We calculated maximum atomic spin moment and gap between filled and empty levels for 11 point defects in crystals that contain gallium with HSE06. VASP 6.6.1 was used for all runs. The results are listed below. Relaxation of the structures was done earlier with PBE, not with the method used here.

\begin{tabular}{lrrrr}
\hline
crystal & crystal structure & defect & max. spin moment of an atom (μB) & gap between filled and empty levels (eV) \\
\hline
AlGaB4N6 & P3m1 & 6.25\% Si & 0.083 & 1.1 \\
Ga5InN6 & P3m1 & Ga vacancy (site 5 of 5), cell of 35 atoms & 0.530 & 0.7 \\
AlGaSbAs & Pmm2 & 25\% Ti, −3\% biaxial strain in the (001) plane & 0.903 & 0.7 \\
Ga2CdTe4 & I-4 & Te-on-Ga antisite (site 2 of 2), cell of 35 atoms & 0.215 & 0.6 \\
Al3GaInN5 & R3m & Pb-doped, cell of 40 atoms & 0.288 & 0.5 \\
GaAlN2 & R3m & Pb-doped, cell of 28 atoms & 0.208 & 0.4 \\
GaInN2 & P3m1 & Ga vacancy (site 3 of 3), cell of 35 atoms & 0.531 & 0.3 \\
ZnGa2Se4 & I-4 & 10\% Ge, +3\% biaxial strain in the (001) plane & 0.118 & 0.3 \\
MgAlGaO4 & Imma & Bi-doped, cell of 28 atoms & 0.344 & 0.2 \\
ScGa2InO6 & P-3m1 & P-doped, cell of 30 atoms & 0.354 & 0.0 \\
Al6GaAs7 & R3m & Pb-doped, cell of 42 atoms & 0.105 & 0.0 \\
\hline
\end{tabular}

The mean gap between filled and empty levels is 0.6 eV for crystals that contain nitrogen, of which there are 5. For the rest it is 0.3 eV. We find no clear trend of the maximum atomic spin moment with the gap between filled and empty levels in this set.